Table of effective electron mass and minimum direct gap for crystals of three elements

Values of effective electron mass and minimum direct gap are given for 11 crystals of three elements. All were calculated with LDA in CP2K 2026.2. All structures had been relaxed with r2SCAN before these calculations.

| crystal | electron mass (mₑ) | minimum direct gap (eV) |
|---|---|---|
| MgB2H8 (P4_2nm) | 0.51 | 5.3 |
| PbTiO3 (Amm2) | 0.84 | 2.3 |
| CsInCl2 (Cmcm) | 0.77 | 1.6 |
| Zr3Ge3N8 (C2) | 0.65 | 1.5 |
| MgZn4O5 (R-3m) | 0.22 | 1.3 |
| MnGeO3 (R-3) | 0.31 | 1.2 |
| MgZn4O5 (I-4m2) | 0.18 | 1.0 |
| Ga2In3P5 (C2) | 0.05 | 0.7 |
| Ga5As3P2 (Imm2) | 0.05 | 0.7 |
| Al3GaSb4 (Cc) | 0.07 | 0.7 |
| GeSn5N8 (F-43m) | 0.10 | 0.5 |

Splitting the table into the 3 crystals that contain gallium and the rest gives a mean effective electron mass of 0.06 mₑ for the first group and 0.45 mₑ for the second. Crystals with a larger effective electron mass tend to have a larger minimum direct gap.

An exception is CsInCl2: its effective electron mass is larger than that of MgB2H8 (0.77 mₑ against 0.51 mₑ), but its minimum direct gap is smaller (1.6 eV against 5.3 eV). GeSn5N8 and Ga2In3P5 also depart from the tendency. GeSn5N8 has the larger effective electron mass (0.10 mₑ vs. 0.05 mₑ) but the smaller minimum direct gap (0.5 eV vs. 0.7 eV).